Listed below are the density of states near the Fermi level, work function, net spin moment per atom and surface energy of 10 films with (110) faces, as calculated with PBEsol in GPAW 26.7.0.

```
crystal         crystal structure    film  DOS within 0.2 eV of the Fermi level (states/eV per atom)  work function (eV)  net moment per atom (μB)  surface energy (J/m²)
Fe2CoRh(110)              Heusler   6.1 Å                                                      0.777                4.93                       2.2                  2.361
AlFeCoNi(110)                P4mm   4.1 Å                                                      0.664                4.82                       1.1                  2.017
Fe3Pd(110)                  Fm-3m   6.2 Å                                                      1.012                4.82                       2.2                  2.195
FeCo2NiB2(110)               Fmm2   7.2 Å                                                      0.909                4.73                       0.8                  2.827
Ni(110)                       fcc   7.3 Å                                                      1.747                4.59                       0.7                  2.730
Co(110)                       fcc  11.0 Å                                                      1.162                4.56                       1.7                  2.919
MnNi2Sb(110)              Heusler   4.2 Å                                                      0.752                4.47                       1.2                  1.244
TiNi2W(110)                P4/mmm   5.6 Å                                                      1.169                4.18                       0.1                  2.702
Ti2ZnAg(110)               P4/mmm   8.0 Å                                                      1.023                3.98                       0.4                  1.753
HfTiCrN3(110)                I4mm   8.6 Å                                                      0.250                3.06                       0.4                  1.333
```

Of all crystals here, HfTiCrN3(110) comes out with the smallest work function, 3.06 eV. At the other end is Fe2CoRh(110), with 4.93 eV. Crystals with a larger net spin moment per atom mostly have a larger work function as well.

An exception: Co(110) has a net spin moment per atom of 1.7 μB and AlFeCoNi(110) one of 1.1 μB, so the net spin moment per atom of Co(110) is larger. Even so, the work function of Co(110) (4.56 eV) is smaller than that of AlFeCoNi(110) (4.82 eV). The tendency also breaks down for MnNi2Sb(110) and FeCo2NiB2(110). Although MnNi2Sb(110) has a larger net spin moment per atom than FeCo2NiB2(110), 1.2 μB versus 0.8 μB, its work function of 4.47 eV is smaller than the 4.73 eV of FeCo2NiB2(110). Splitting the table helps here: the 3 crystals that contain titanium have an average work function of 3.74 eV, the other crystals one of 4.70 eV.